**Computed volume per atom, refractive index at 589 nm, extinction coefficient at 193 nm and refractive index at 193 nm for crystals of space group P-31m**

Below are calculated volume per atom, refractive index at 589 nm, extinction coefficient at 193 nm and refractive index at 193 nm for 7 crystals of space group P-31m. The values come from r2SCAN calculations run in VASP.

| crystal | volume per atom (Å³) | refractive index at 589 nm | extinction coefficient at 193 nm | refractive index at 193 nm |
|---|---|---|---|---|
| W2Si | 17.7 | 4.482 | 2.65 | 1.6 |
| Mo2Si | 17.6 | 4.852 | 2.61 | 1.2 |
| SrW2O6 | 14.3 | 1.638 | 0.97 | 1.6 |
| BaW2O6 | 15.5 | 1.587 | 0.93 | 1.7 |
| CaW2O6 | 13.0 | 1.723 | 0.70 | 1.7 |
| MgW2O6 | 11.1 | 1.618 | 0.61 | 1.6 |
| SrBi2O6 | 16.1 | 2.342 | 0.59 | 2.1 |

Of all entries, the volume per atom is largest for W2Si, at 17.7 Å³, and smallest for MgW2O6, at 11.1 Å³. Crystals with a larger volume per atom tend to have a higher refractive index at 589 nm as well. BaW2O6 has a larger volume per atom than CaW2O6, 15.5 Å³ against 13.0 Å³, but a lower refractive index at 589 nm, 1.587 against 1.723. This runs against the trend. MgW2O6 11.1 Å³, CaW2O6 13.0 Å³, SrW2O6 14.3 Å³, BaW2O6 15.5 Å³: with one element moving down its group, the volume per atom grows at every step.